We calculated the minimum direct gap and mean nearest-neighbour distance of 8 crystals of two elements with LDA+SOC, using the unnamed code. The results are given in the table. Mean atomic masses are taken from the formulas, not from the calculations.

| crystal | structure | minimum direct gap (eV) | mean nearest-neighbour distance (Å) | mean atomic mass (u) |
|---|---|---|---|---|
| TiC | zinc blende | 0.283 | 2.0120 | 29.9 |
| Y2O3 | P-3m1 | 4.680 | 2.2391 | 45.2 |
| MoS2 | R3m | 1.763 | 2.3803 | 53.4 |
| Y2S3 | P-3m1 | 1.799 | 2.6789 | 54.8 |
| SnC | zinc blende | 0.941 | 2.1626 | 65.4 |
| InP | zinc blende | 0.554 | 2.5221 | 72.9 |
| WS2 | P6_3/mmc | 1.689 | 2.3870 | 82.7 |
| Y2Se3 | P-3m1 | 1.379 | 2.7975 | 82.9 |

The mean atomic mass and the mean nearest-neighbour distance tend to rise together. SnC and MoS2 go against this tendency. The mean atomic mass of SnC is higher (65.4 u against 53.4 u), yet its mean nearest-neighbour distance is smaller (2.1626 Å against 2.3803 Å). A second deviation occurs for WS2 and Y2S3. Although the mean atomic mass of WS2 is higher (82.7 u against 54.8 u), its mean nearest-neighbour distance is smaller (2.3870 Å against 2.6789 Å). The mean nearest-neighbour distance increases steadily down the group (Y2O3 2.2391 Å, Y2S3 2.6789 Å, Y2Se3 2.7975 Å).